## Density of states near the Fermi level and maximum atomic spin moment of point defects in crystals that contain ruthenium

Calculations with PBEsol, performed in the unnamed code, provide the density of states near the Fermi level and maximum atomic spin moment of the 18 point defects in crystals that contain ruthenium gathered in the following table.

```
crystal       crystal structure                                             defect  DOS within 0.4 eV of the Fermi level (states/eV per atom)  max. spin moment of an atom (μB)
MnRu2Sb                 Heusler                         Sc-doped, cell of 32 atoms                                                      0.505                              3.50
VRu                   CsCl type                                           6.25% Mn                                                      1.362                              3.33
Mn2PtRuP2                Pmn2_1                                           12.5% Co                                                      0.506                              2.95
CoNiRu2                    Pmmm                                           6.25% Fe                                                      1.319                              2.49
Ru6WMo                    P-6m2                         Fe-doped, cell of 24 atoms                                                      0.971                              1.49
CoRu                       P3m1                                           6.25% Ni                                                      1.181                              1.44
Ba2RuPbO6                  I4/m                Pb-on-Ba antisite, cell of 30 atoms                                                      0.373                              1.38
Al7Co2Cu2Ru4                 Cm                                             25% Mo                                                      0.646                              1.24
Sr2HfRuO6                  I4/m                         Na-doped, cell of 30 atoms                                                      0.270                              1.19
SrRuP2O8                   C2/m                         As-doped, cell of 36 atoms                                                      0.235                              1.16
CaRuPb2O6                   R-3                         Bi-doped, cell of 30 atoms                                                      0.386                              1.05
SrRuO3                     Imma                          N-doped, cell of 30 atoms                                                      0.483                              0.95
Sr3ZrTiRuO9                P3m1                                           16.7% La                                                      0.221                              0.83
TiNbRu2O8                  Cmmm                   H interstitial, cell of 25 atoms                                                      0.509                              0.50
Ni3Pt2Ru                   C2/m                                           5.56% Cu                                                      1.499                              0.50
Co3RuSi4                     R3                         Ge-doped, cell of 32 atoms                                                      0.518                              0.28
Al6Co3NiRu2                Pmmm  Al-on-Co antisite (site 1 of 2), cell of 24 atoms                                                      0.430                              0.13
TiRuO4                     Cmmm                         In-doped, cell of 24 atoms                                                      0.558                              0.00
```

There is no evident connection here between the density of states near the Fermi level and the maximum atomic spin moment. Although the density of states near the Fermi level of Sc-doped MnRu2Sb (0.505 states/eV per atom) is close to that of the H interstitial in TiNbRu2O8 (0.509 states/eV per atom), the maximum atomic spin moment is quite different: 3.50 μB for Sc-doped MnRu2Sb against 0.50 μB for the H interstitial in TiNbRu2O8.

The mean maximum atomic spin moment is 0.44 μB among the 3 crystals that contain titanium and 1.54 μB among the remaining ones. In terms of maximum atomic spin moment, the table spans from In-doped TiRuO4, at 0.00 μB, up to Sc-doped MnRu2Sb, at 3.50 μB.